In Quantum ESPRESSO 7.5, we ran PBEsol calculations on 14 crystals of space group Cm. The table holds the resulting formation energy, density and volume per atom. You do not need a calculation for the mean atomic mass: it is determined by the formula alone.

```
crystal,mean atomic mass (u),formation energy (eV/atom),density (g/cm³),volume per atom (Å³)
ScGaB2N4,24.04,-0.764,4.44,9.0
Mg3Zn2CdO6,34.34,-1.987,4.56,12.5
AlGaS3,38.58,-0.843,3.41,18.8
HfTi2NbO8,41.26,-3.076,5.28,13.0
Al2GaSbN2,45.58,-0.505,5.15,14.7
AlGa3As2N2,51.75,-0.180,5.19,16.6
SiSn2C,69.38,0.542,5.65,20.4
Ta2Nb3CN4,70.87,-1.159,10.96,10.7
Al3In2Sb2As3,77.89,-0.213,4.73,27.3
Ge7Sn,78.39,0.047,5.38,24.2
GaInAs2,83.60,-0.239,5.47,25.4
Cd4TeSeS2,90.04,-0.516,5.37,27.9
In2Ag2Si,94.69,0.171,8.07,19.5
MgZnPb3Te5,134.93,-0.386,7.19,31.2
```

The volume per atom ranges from 9.0 Å³ for ScGaB2N4 to 31.2 Å³ for MgZnPb3Te5. The mean atomic mass and the volume per atom tend to move together in this table, although not every pair of crystals follows the pattern. Not every pair fits. Take Ta2Nb3CN4 (mean atomic mass 70.87 u, volume per atom 10.7 Å³) and AlGaS3 (mean atomic mass 38.58 u, volume per atom 18.8 Å³): Ta2Nb3CN4 has the higher mean atomic mass, yet its volume per atom is smaller. If you split the table into the 4 crystals that contain nitrogen and the rest, the mean volume per atom is 12.8 Å³ for the first group and 22.0 Å³ for the second.